Calculations with PBE+U in VASP 6.6.1 gave the maximum atomic spin moment, volume per atom and formation energy listed here for 7 crystals of space group Cc that contain oxygen.

| crystal | max. spin moment of an atom (μB) | volume per atom (Å³) | formation energy (eV/atom) |
|---|---|---|---|
| Ba2VOF6 | 1.0 | 15.86 | −3.717 |
| Ca2VOF6 | 1.0 | 14.39 | −3.635 |
| Sr2VOF6 | 1.0 | 14.03 | −3.683 |
| Na2Co2C2O7 | 2.6 | 13.00 | −1.771 |
| KNi4SbO7 | 1.8 | 12.81 | −1.418 |
| CoPt3O4 | 2.7 | 12.15 | −0.723 |
| CaCr2GeO6 | 3.0 | 11.48 | −2.435 |

Where the volume per atom is larger, the maximum atomic spin moment is mostly smaller. Na2Co2C2O7 and KNi4SbO7 go against this tendency. The volume per atom of Na2Co2C2O7 is larger (13.00 Å³ against 12.81 Å³), yet its maximum atomic spin moment is larger: 2.6 μB against 1.8 μB. Averaged over the 3 crystals that contain vanadium, the maximum atomic spin moment is 1.0 μB. For the rest it is 2.5 μB.